For 8 films with (11-20) faces, band gap and ionisation energy as calculated with LDA using GPAW. Crystal structures relaxed with PBEsol before these calculations.

```
crystal,crystal structure,film,band gap (eV),ionisation energy (eV)
TiSiC2(11-20),P3m1,8.1 Å,0.919,4.6
Pb2TeSe(11-20),R-3m,4.4 Å,1.250,4.8
AlBN2(11-20),–,"9 Å, Al at the surface",2.719,5.4
TaAgO3(11-20),R-3c,10.9 Å,1.726,6.0
GaAlN2(11-20),–,"8 Å, Al at the surface",2.180,6.0
Zn3SeS2(11-20),P3m1,3.9 Å,2.589,6.2
CdZnS2(11-20),R3m,7.9 Å,1.907,6.3
LiNbO3(11-20),R3c,10.3 Å,3.077,7.3
```

Mostly, a crystal with a higher ionisation energy also has a larger band gap. Against the trend, CdZnS2(11-20) has a higher ionisation energy than AlBN2(11-20), 6.3 eV against 5.4 eV, while its band gap of 1.907 eV is smaller than the 2.719 eV of AlBN2(11-20). Ionisation energy is highest for LiNbO3(11-20) (7.3 eV) and lowest for TiSiC2(11-20) (4.6 eV).